Table of gap between filled and empty levels and defect formation energy for oxygen interstitials

For 10 oxygen interstitials, I calculated the gap between filled and empty levels and defect formation energy with LDA in VASP 6.6.1. The results are in the table below.

| crystal | crystal structure | defect | gap between filled and empty levels (eV) | defect formation energy (eV) |
|---|---|---|---|---|
| K2TaNbO6 | P4/mmm | O interstitial, cell of 31 atoms | 0.20 | 4.4 |
| GaIn3N4 | P6_3mc | O interstitial, cell of 33 atoms | 0.20 | 0.7 |
| Ba2TaAlO6 | P4/mmm | O interstitial, cell of 31 atoms | 0.30 | 1.0 |
| CdSnO3 | R-3 | O interstitial, cell of 41 atoms | 0.89 | 1.5 |
| GaP | R-3m | O interstitial, cell of 29 atoms | 0.95 | −2.0 |
| Ga2AsP | P-4m2 | O interstitial, cell of 33 atoms | 1.08 | −1.8 |
| InAlN2 | I-42d | O interstitial, cell of 33 atoms | 1.16 | 0.5 |
| La2I3Cl3 | Amm2 | O interstitial, cell of 25 atoms | 1.61 | −1.0 |
| ZnBe5O6 | Cm | O interstitial, cell of 37 atoms | 4.62 | 1.8 |
| SiO2 | P3_221 | O interstitial, cell of 28 atoms | 4.85 | 1.8 |

The defect formation energy does not follow the gap between filled and empty levels in any clear way here.

The defects in question are neutral. In computing their energies, atoms are taken to be exchanged with the pure elements.